We start from a table of 10 crystals of space group Pmm2 that contain oxygen. The columns give the band gap, formation energy and volume per atom, which were obtained from PBEsol calculations run in the unnamed plane-wave code.

| crystal | band gap (eV) | formation energy (eV/atom) | volume per atom (Å³) |
|---|---|---|---|
| Ba2HfTiO6 | 2.4 | -3.318 | 13.6 |
| Ba2LaTaO6 | 2.9 | -3.035 | 17.7 |
| Sr2LaNbO6 | 2.4 | -2.953 | 17.1 |
| ZrHfSn2O8 | 2.9 | -2.408 | 20.5 |
| ZrHfGe2O6 | 1.4 | -2.313 | 13.7 |
| Mg2TiSnO6 | 2.3 | -2.290 | 13.1 |
| ZrNbPb2O6 | 0.0 | -2.265 | 13.9 |
| ReW3O12 | 0.0 | -2.071 | 13.7 |
| LaNbPb2S2O4 | 1.3 | -1.634 | 20.7 |
| InCuSn2O6 | 0.0 | -1.193 | 13.9 |

Now compare band gap with formation energy. On the whole, the crystals with a larger band gap are the ones whose formation energy is lower. A departure from this is found for ZrHfSn2O8 and Ba2HfTiO6. Although the band gap of ZrHfSn2O8 is larger (2.9 eV versus 2.4 eV), its formation energy is higher (-2.408 eV/atom versus -3.318 eV/atom).

The band gaps here come from PBEsol, which usually gives values smaller than measured.